All entries in the table below, the defect formation energy, maximum shift of a host atom and outward shift of the neighbours of 8 point defects in crystals that contain tin, are results of calculations with LDA performed in Quantum ESPRESSO 7.5.

```
crystal      crystal structure                                                       defect  defect formation energy (eV)  max. shift of a host atom (Å)  mean outward shift of neighbours (Å)
Si4Ge2SnC3                 R3m                   Si vacancy (site 3 of 4), cell of 29 atoms                          4.68                            0.5                                  0.38
SiGeSnN4                P2_1/m                                 Ge vacancy, cell of 27 atoms                         10.01                            0.3                                  0.05
SnSiO4                    Cmmm                                 Si vacancy, cell of 23 atoms                         14.34                            0.3                                  0.20
Sn2Pb3TeSe4               I4mm  Te-on-Pb antisite (next to 2 Se and 4 Te), cell of 30 atoms                          1.54                            0.1                                  0.01
CaCdSn                   P-62m         Sn vacancy (next to 3 Ca and 6 Cd), cell of 26 atoms                          1.55                            0.2                                 -0.15
Sn6Te2SeS3                C2/m             Se-on-S antisite (site 2 of 2), cell of 24 atoms                          0.24                            0.1                                  0.06
SnTe                 rock salt                          Sn-on-Te antisite, cell of 32 atoms                          1.73                            0.1                                 -0.09
CdSnO3                     R-3                                 Sn vacancy, cell of 39 atoms                         11.47                            0.3                                  0.19
```

- The outward shift of the neighbours spans a range from -0.15 Å for the Sn vacancy in CaCdSn to 0.38 Å for the Si vacancy in Si4Ge2SnC3.
- On the whole, the maximum shift of a host atom is larger in crystals whose outward shift of the neighbours is larger, although not in every case.
- Compare the Te-on-Pb antisite in Sn2Pb3TeSe4 with the Sn vacancy in CaCdSn. Although the Te-on-Pb antisite in Sn2Pb3TeSe4 has the larger outward shift of the neighbours (0.01 Å versus -0.15 Å), its maximum shift of a host atom of 0.1 Å is smaller than that of the Sn vacancy in CaCdSn, which is 0.2 Å.
- If we separate out the 3 crystals that contain silicon, their mean outward shift of the neighbours comes to 0.21 Å, while the rest average 0.00 Å.